Calculated mean nearest-neighbour distance and density across crystals that contain nickel

Using LAMMPS 22 Jul 2025 with EAM, we calculated the mean nearest-neighbour distance and density of 11 crystals that contain nickel, and the results are collected in the table. Values of mean atomic mass follow from the formula alone.

```
crystal       structure  mean nearest-neighbour distance (Å)  mean atomic mass (u)  density (g/cm³)
AlNiCu3             R3m                               2.5480                 55.26            7.297
NiCu5            P4/mmm                               2.5378                 62.74            8.877
NiCu3Pt2             Cm                               2.5289                106.58           14.636
Ni6WMo            P-6m2                               2.5221                 78.99           11.110
Al7Co2Ni2Cu4       P3m1                               2.5104                 45.22            4.968
Fe3Ni5Pt4          Amm2                               2.5068                103.44           14.354
Co4Ni3Cu5          Pmm2                               2.4964                 60.80            8.833
Co4NiCu              Cm                               2.4963                 59.66            8.834
CoNiCu             P3m1                               2.4958                 60.39            8.906
Fe3CoNi3             Cm                               2.4887                 57.51            8.502
CoNi2Cu            Pmm2                               2.4875                 59.97            8.913
```

Here, mean atomic mass and mean nearest-neighbour distance show no consistent connection. Among all entries, AlNiCu3 shows the largest mean nearest-neighbour distance (2.5480 Å) and CoNi2Cu the smallest (2.4875 Å).